## Crystals of the WC type: calculated formation energy, volume per atom and lattice parameter c

For 13 crystals of the WC type we calculated the formation energy, volume per atom and lattice parameter c with PET-OMat-S, using UPET 0.3.1, and the results are collected in the table below. The column of mean atomic masses is derived from the formulas, not from the calculations.

| crystal | formation energy (eV/atom) | volume per atom (Å³) | mean atomic mass (u) | c (Å) |
|---|---|---|---|---|
| CoNi | 0.00 | 10.80 | 58.8 | 4.0457 |
| MgTi | 0.21 | 19.07 | 36.1 | 5.1958 |
| HfC | -0.22 | 13.14 | 95.3 | 2.9044 |
| AlP | -0.13 | 16.81 | 29.0 | 3.0862 |
| TiIn | -0.03 | 20.15 | 81.3 | 4.8520 |
| PtRu | 0.11 | 14.70 | 148.1 | 4.4483 |
| RhRu | 0.03 | 13.90 | 102.0 | 4.3178 |
| MoC | -0.21 | 10.39 | 54.0 | 2.8247 |
| LiC | 1.54 | 8.25 | 9.5 | 3.3641 |
| CoPd | 0.10 | 13.37 | 82.7 | 4.2516 |
| NiPt | -0.02 | 13.53 | 126.9 | 4.2564 |
| TiCo | -0.05 | 13.42 | 53.4 | 3.9347 |
| NiMo | 0.15 | 13.41 | 77.3 | 4.2571 |

As a rule, though not in every case, the crystals with a larger lattice parameter c are also those with a larger volume per atom. A counterexample is NiMo, whose lattice parameter c (4.2571 Å) is larger than that of AlP (3.0862 Å) but whose volume per atom (13.41 Å³) is smaller than the value for AlP (16.81 Å³). Across the table, the volume per atom ranges from 8.25 Å³ for LiC to 20.15 Å³ for TiIn. Taken as a group, the 3 crystals that contain titanium average 17.55 Å³ in volume per atom, against 12.83 Å³ for all other entries.